This table summarizes calculated values of surface energy, maximum atomic spin moment and mean nearest-neighbour distance for 11 films with (10-10) faces. Each value comes from PBE, as implemented in Quantum ESPRESSO.

```
crystal         crystal structure    film  surface energy (J/m²)  max. spin moment of an atom (μB)  mean nearest-neighbour distance (Å)
AlCo(10-10)                  R-3m   3.9 Å                   1.68                              1.48                                2.371
FeNi(10-10)                  R-3m   5.8 Å                   2.25                              2.90                                2.450
TiCrSe2(10-10)              P-3m1   6.4 Å                   0.43                              3.37                                2.546
TiFeS2(10-10)               P-3m1   5.8 Å                   0.57                              2.54                                2.379
CrSb(10-10)             NiAs type   7.0 Å                   0.91                              3.04                                2.715
NbMnP2(10-10)               P-3m1   8.6 Å                   1.41                              2.90                                2.387
Co(10-10)                     hcp   8.6 Å                   2.28                              1.84                                2.443
MnZnTe2(10-10)              P-3m1   3.6 Å                   0.33                              4.14                                2.811
ZnCo(10-10)                P6/mmm  11.3 Å                   1.29                              1.51                                2.445
CoCu(10-10)                 P-3m1   6.5 Å                   1.84                              1.85                                2.452
CoRh(10-10)                  R-3m   5.3 Å                   2.21                              2.08                                2.497
```

In terms of maximum atomic spin moment, the table spans from AlCo(10-10), at 1.48 μB, up to MnZnTe2(10-10), at 4.14 μB. Crystals with a larger mean nearest-neighbour distance tend to have a larger maximum atomic spin moment as well. Among the departures from this tendency is CoCu(10-10). Its mean nearest-neighbour distance of 2.452 Å exceeds the 2.387 Å of NbMnP2(10-10), whereas its maximum atomic spin moment (1.85 μB) is smaller than the 2.90 μB found for NbMnP2(10-10). The crystals AlCo(10-10) and NbMnP2(10-10) have nearly the same mean nearest-neighbour distance, 2.371 Å and 2.387 Å, yet their maximum atomic spin moments differ clearly, at 1.48 μB and 2.90 μB.